Formation energy and mean nearest-neighbour distance in a set of crystals that contain potassium

Calculations with WC, performed in SIESTA, provide the formation energy and mean nearest-neighbour distance of the 10 crystals that contain potassium tabulated below. Unlike the other columns, the mean atomic mass is derived from the formula alone and not from the calculations.

```
crystal           structure  mean atomic mass (u)  formation energy (eV/atom)  mean nearest-neighbour distance (Å)
KScO2                  R-3m                 29.01                     −2.9909                                2.280
K2Na2PCl             Pmn2_1                 31.77                     −0.9023                                2.966
KNa2Cl3                Immm                 31.90                     −2.0151                                2.840
KNbO3      cubic perovskite                 36.00                     −2.7749                                2.161
K4ZnP2               C222_1                 40.53                     −0.4130                                2.843
K2Li2TeS               Imma                 41.96                     −1.2285                                2.840
K2TaNbO6              Fm-3m                 44.80                     −2.7876                                2.158
K2LiLuCl6              R-3m                 47.28                     −2.1980                                2.721
K2ZnCdAs2             P-6m2                 67.64                     −0.3981                                2.869
KLiCu2Te2             P-3m1                 71.39                     −0.5321                                2.796
```

Among the entries, K2Na2PCl has the largest mean nearest-neighbour distance, at 2.966 Å, and K2TaNbO6 has the smallest mean nearest-neighbour distance, at 2.158 Å. In general, the mean nearest-neighbour distance is larger where the formation energy is higher. The trend does not hold for all pairs. The formation energy of K4ZnP2 is higher than that of K2Na2PCl (−0.4130 eV/atom against −0.9023 eV/atom), but its mean nearest-neighbour distance is smaller (2.843 Å against 2.966 Å).